Crystals of four elements compared by band gap and effective electron mass

For 10 crystals of four elements, the table gives the band gap and effective electron mass as calculated with LAK in VASP.

| crystal | band gap (eV) | electron mass (mₑ) |
|---|---|---|
| InAgSeS (I2_12_12_1) | 0.95 | 0.135 |
| K2Ca2BiAs (P4mm) | 1.26 | 0.210 |
| ZrTiGe2O6 (Fm-3m) | 2.01 | 0.313 |
| Al2GaInO6 (R3) | 4.07 | 0.317 |
| Sc2InB2N5 (R-3m) | 0.87 | 0.336 |
| PbSbAsO6 (P312) | 2.95 | 0.388 |
| Ga2TeSeS (Cc) | 2.35 | 0.434 |
| KSeCN (Pbcm) | 4.09 | 0.836 |
| Sr2WTeO8 (I-4) | 3.87 | 0.962 |
| La2LuAlO6 (C2/m) | 4.34 | 1.035 |

The band gap and the effective electron mass follow a common tendency, with a larger band gap generally going with a larger effective electron mass. The tendency does not hold for Al2GaInO6 and Ga2TeSeS. With a band gap of 4.07 eV, Al2GaInO6 exceeds Ga2TeSeS (2.35 eV) in this respect, but its effective electron mass of 0.317 mₑ is smaller than that of Ga2TeSeS, which is 0.434 mₑ. The comparison of K2Ca2BiAs with Sc2InB2N5 yields another exception. Here K2Ca2BiAs shows the larger band gap, 1.26 eV against 0.87 eV, and nonetheless its effective electron mass is smaller, 0.210 mₑ against 0.336 mₑ. Although the band gap of Al2GaInO6 (4.07 eV) is close to that of KSeCN (4.09 eV), the two differ clearly in effective electron mass, with 0.317 mₑ and 0.836 mₑ. The band gap ranges from 0.87 eV for Sc2InB2N5 to 4.34 eV for La2LuAlO6.